### Table of band gap and effective electron mass for crystals that contain phosphorus

This table covers 9 crystals that contain phosphorus. It gives their band gap and effective electron mass, calculated with revPBE+D3(BJ). The program was CP2K 2026.2. Structures: relaxed first with PBE, a separate method. The mass column needs no calculation. The formula fixes it.

| crystal | band gap (eV) | electron mass (mₑ) | mean atomic mass (u) |
|---|---|---|---|
| Al3AsP2O12 (C2) | 4.53 | 0.994 | 22.77 |
| Al3As2PO12 (C2) | 4.20 | 0.728 | 25.21 |
| Sb2AsPO10 (C2) | 2.04 | 0.555 | 36.39 |
| AlPO4 (P3_121) | 5.82 | 0.540 | 20.33 |
| Si3P4 (P6_3) | 0.35 | 0.516 | 29.74 |
| Al5As2P3 (R3m) | 1.48 | 0.334 | 37.77 |
| Na5SrCaP3 (I-4m2) | 0.73 | 0.173 | 33.56 |
| Al2GaIn2P5 (R3m) | 1.02 | 0.124 | 50.82 |
| AlGaIn3P5 (Cm) | 1.04 | 0.087 | 59.60 |

As a rule, the effective electron mass is smaller where the mean atomic mass is higher. The rule is not strict. Compare Al3As2PO12 and AlPO4. The mean atomic mass of Al3As2PO12 is higher: 25.21 u against 20.33 u. But its effective electron mass is larger: 0.728 mₑ against 0.540 mₑ. Sb2AsPO10 and Si3P4 form a further exception. With 36.39 u, Sb2AsPO10 has a higher mean atomic mass than Si3P4 with 29.74 u. But the effective electron mass of Sb2AsPO10 is larger: 0.555 mₑ for Sb2AsPO10, 0.516 mₑ for Si3P4. The effective electron mass ranges from 0.087 mₑ for AlGaIn3P5 to 0.994 mₑ for Al3AsP2O12. For the 4 crystals that contain oxygen, the effective electron mass averages 0.704 mₑ. The remaining crystals average 0.247 mₑ.